## Calculated density of states near the Fermi level and substitution energy of zinc-doped crystals

The table below lists the density of states near the Fermi level and substitution energy of 8 zinc-doped crystals. All values were calculated with PBEsol in GPAW.

```
crystal	crystal structure	defect	DOS within 0.4 eV of the Fermi level (states/eV per atom)	substitution energy (eV)
Cu3Se2	P-42_1m	Zn-doped, cell of 30 atoms	0.533	-0.5
Mo5SiB2	I4/mcm	Zn-doped, cell of 32 atoms	0.595	1.6
SrAl4	I4/mmm	Zn-doped, cell of 25 atoms	0.279	-0.1
Cu4Pd	P4_2/m	Zn-doped, cell of 40 atoms	0.313	-0.7
Li5Al4	P-3m1	Zn-doped, cell of 36 atoms	0.180	-0.1
CuAg	R-3m	Zn-doped, cell of 32 atoms	0.305	-0.5
TaNbCo4	F-43m	Zn-doped, cell of 24 atoms	1.390	0.2
ZrAl3	I4/mmm	Zn-doped, cell of 32 atoms	0.262	0.2
```

The substitution energy ranges from -0.7 eV for Zn-doped Cu4Pd to 1.6 eV for Zn-doped Mo5SiB2. The density of states near the Fermi level does not follow the substitution energy in any clear way here.

We treat only neutral defects, and we compute their energies for atoms exchanged with the pure elements.